For 11 crystals of four elements, the Young's modulus, density and Debye temperature were calculated with PBE using VASP, and the results are collected in the following table. While the other quantities were calculated, the mean atomic mass is obtained simply from the formula.

| crystal | Young's modulus (GPa) | density (g/cm³) | elastic Debye temperature (K) | mean atomic mass (u) |
|---|---|---|---|---|
| NaLaBiI (P4/mmm) | 44 | 5.702 | 173.68 | 124 |
| Ba6SnPbO2 (Fm-3m) | 62 | 5.775 | 213.66 | 118 |
| HgSiBiN (P3m1) | 40 | 7.891 | 159.61 | 113 |
| Ga2In3Sb2As3 (R3m) | 63 | 5.288 | 230.31 | 95 |
| Mg3Sn2PbSe6 (C2/m) | 72 | 5.511 | 257.24 | 83 |
| MgZn2CdSe4 (P-42m) | 53 | 4.678 | 233.74 | 73 |
| CsRbClF (P4mm) | 15 | 3.177 | 136.16 | 68 |
| Li2ZnCdAs2 (P-4m2) | 82 | 4.859 | 322.44 | 57 |
| MgHf2ZnO6 (R3) | 215 | 7.646 | 481.98 | 54 |
| ScZnInO4 (R3m) | 139 | 5.241 | 445.97 | 41 |
| Li8SiGeO8 (Amm2) | 131 | 2.748 | 681.96 | 16 |

Among the crystals in the table, Li8SiGeO8 has the highest Debye temperature, at 681.96 K, and CsRbClF the lowest, at 136.16 K. The Young's modulus and the Debye temperature tend to rise together: most crystals with a higher Young's modulus also have a higher Debye temperature. Not every pair follows this rule. With 62 GPa against 53 GPa, Ba6SnPbO2 has a higher Young's modulus than MgZn2CdSe4, but its Debye temperature is lower: 213.66 K compared with 233.74 K.

It is common for PBE to give slightly larger volumes than measured, and therefore slightly lower densities. Calculations of this kind do not show whether all of these crystals can be made, and some of them exist only on paper.